I used VASP 6.6.1 with SCAN to calculate the minimum direct gaps for 6 crystals of space group P-1. The table gives the values I obtained. The crystal structures used here had already been relaxed with PBEsol. I did not calculate the mean atomic mass, since it can be worked out from the chemical formula alone.

```
crystal	minimum direct gap (eV)	mean atomic mass (u)
Ag4TeO5	0.28	64
Fe2SbAsS2	0.84	62
KMoS2	1.03	50
K4TeO5	2.44	36
Na4TeO5	2.73	30
Li4TeO5	3.58	24
```

At the top of the range for minimum direct gap is Li4TeO5 with 3.58 eV, and at the bottom is Ag4TeO5 with 0.28 eV. Sorting by minimum direct gap gave me the same ranking as sorting by mean atomic mass, only turned upside down, with no exceptions. I also looked at the series Li4TeO5 3.58 eV, Na4TeO5 2.73 eV, K4TeO5 2.44 eV. Here a single element is replaced by the next one down its group, and each replacement lowers the minimum direct gap.